**Computed shear modulus and density for crystals that contain nitrogen**

This memo reports the shear modulus and density of 13 crystals that contain nitrogen. All values were calculated with PET-OMat-S using UPET.

```
crystal       structure  shear modulus (GPa)  density (g/cm³)
Ta2Cr3CN4          Amm2                  198             10.4
ZrHf2TiN4            Cm                  137             10.1
Ta2NbV3N6           P-6                  157              9.0
ZrNbMo2N4          P2/m                  175              8.2
ZrHfN2              R3m                   74              8.2
ZnCo3N            Pm-3m                   96              8.1
VPbAsN             P3m1                   10              7.6
GaIn2N3              Pm                   68              6.5
ZrTi2CN2           P3m1                  156              5.9
Al3Ga4BAs4N4       P3m1                   52              4.7
YSc2Al2N5           R3m                  118              4.6
Y3Al2GaN6          P3m1                   38              4.5
ScAlN2             P3m1                   62              3.3
```

The density ranges from 3.3 g/cm³ for ScAlN2 to 10.4 g/cm³ for Ta2Cr3CN4. A tendency is apparent: where the shear modulus is higher, the density is usually higher as well. One exception is ZrTi2CN2, compared with ZrHfN2. Although the shear modulus of ZrTi2CN2 is higher (156 GPa against 74 GPa), its density (5.9 g/cm³) is lower than that of ZrHfN2 (8.2 g/cm³). The shear modulus is nearly the same for Ta2NbV3N6 and ZrTi2CN2 (157 GPa and 156 GPa), but their densities differ clearly, at 9.0 g/cm³ and 5.9 g/cm³. For the 4 crystals in the table that contain aluminium, the mean density amounts to 4.3 g/cm³. The remaining crystals average 8.2 g/cm³.